Table of distance to the site's neighbours and change in volume per atom: point defects in crystals that contain potassium

Values: distance to the site's neighbours and change in volume per atom of 14 point defects in crystals that contain potassium, obtained from SevenNet-0 calculations run in SevenNet.

| crystal | crystal structure | defect | mean distance to neighbours (Å) | change in volume (%) |
|---|---|---|---|---|
| K2PdCl6 | Fm-3m | 16.7% S | 2.2463 | -3.7 |
| KNbO3 | R3m | 14.3% W | 1.9025 | -1.2 |
| KPd2O3 | R-3m | Na-doped, cell of 48 atoms | 2.6841 | -1.1 |
| K2IBr | P4/mmm | Te-doped, cell of 32 atoms | 3.6340 | -0.2 |
| KMgH3 | cubic perovskite | Rb-doped, cell of 40 atoms | 2.8746 | 0.8 |
| KNaMg2F6 | P4/mmm | 8.33% O | 2.0436 | 1.2 |
| K2NaInP2 | C2/c | Pb-doped, cell of 24 atoms | 2.8270 | 1.2 |
| KLiTa2O6 | R3 | Ba-doped, cell of 40 atoms | 2.8346 | 2.0 |
| K2BrCl | R-3m | Se-doped, cell of 28 atoms | 3.2134 | 2.8 |
| KAlTeSe | Fmmm | Pb-doped, cell of 32 atoms | 2.9616 | 2.8 |
| KNaVF6 | F-43m | Ta-doped, cell of 36 atoms | 1.9256 | 3.0 |
| KNi2Sb2P2 | Immm | 25% Al | 2.3550 | 4.2 |
| KAuF4 | I4/mcm | Se-doped, cell of 24 atoms | 2.3175 | 4.9 |
| Rb2K2Br2O | Imm2 | 25% Ba | 2.2542 | 6.2 |

The distance to the site's neighbours is largest for Te-doped K2IBr, at 3.6340 Å, and smallest for KNbO3 with 14.3% W, at 1.9025 Å. No clear link between distance to the site's neighbours and change in volume per atom appears in these values.